# The lattice parameter c and volume per atom of crystals of space group P6_3/mcm that contain silicon

For 10 crystals of space group P6_3/mcm that contain silicon, the table gives the lattice parameter c and volume per atom as calculated with PBEsol. The calculations were run in VASP. Unlike the other columns, the mean atomic mass needs no calculation, since it is fixed by the formula alone.

```
crystal,c (Å),volume per atom (Å³),mean atomic mass (u)
La5Si3,6.7078,28.5,97
Y5Si3,6.2858,23.9,66
Zr5Si3,5.5136,18.8,68
Hf5Si3,5.4360,18.0,122
Nb3W2Si3,5.1348,15.2,91
Ti5Si3,5.0686,15.0,40
Ti3V2Si3,4.8909,14.0,41
Ti5Si3C,5.1048,13.5,37
V5Si3,4.7789,12.9,42
Mn5Si3,4.5273,10.9,45
```

The two ends of the lattice parameter c column are La5Si3, whose value of 6.7078 Å is the largest, and Mn5Si3, whose value of 4.5273 Å is the smallest. The lattice parameter c mostly follows the volume per atom, so that a larger volume per atom tends to come with a larger lattice parameter c. This does not hold for Ti5Si3 and Ti5Si3C. Although Ti5Si3 has the larger volume per atom of the two (15.0 Å³ against 13.5 Å³), its lattice parameter c is smaller, at 5.0686 Å against 5.1048 Å.